Calculated minimum direct gap, density and effective hole mass for crystals of space group Pnma

Below are 7 crystals of space group Pnma. For each, the minimum direct gap, density and effective hole mass are given. The values come from rVV10 calculations in the unnamed plane-wave code.

| crystal | minimum direct gap (eV) | density (g/cm³) | hole mass (mₑ) |
|---|---|---|---|
| Te2C | 0.7 | 4.41 | 0.539 |
| Sn2S3 | 0.6 | 4.52 | 0.811 |
| H4SeCN2 | 2.8 | 2.16 | 1.076 |
| H4CSN2 | 3.2 | 1.50 | 1.211 |
| MoTeSe | 0.9 | 6.90 | 1.287 |
| SeC2S2N2 | 2.0 | 2.42 | 2.270 |
| H9C14I | 2.5 | 1.91 | 2.939 |

The density ranges from 1.50 g/cm³ for H4CSN2 to 6.90 g/cm³ for MoTeSe. The density and the minimum direct gap tend to move in opposite directions. A higher density usually comes with a smaller minimum direct gap. Not every pair fits. For H4SeCN2 the density is 2.16 g/cm³ and the minimum direct gap is 2.8 eV. For H9C14I they are 1.91 g/cm³ and 2.5 eV. The minimum direct gap of H4SeCN2 is larger, although its density is higher. For the 3 crystals that contain hydrogen, the density averages 1.86 g/cm³. The remaining crystals average 4.56 g/cm³. Some of these crystals exist only as calculations. Whether all of them can be made is not shown here.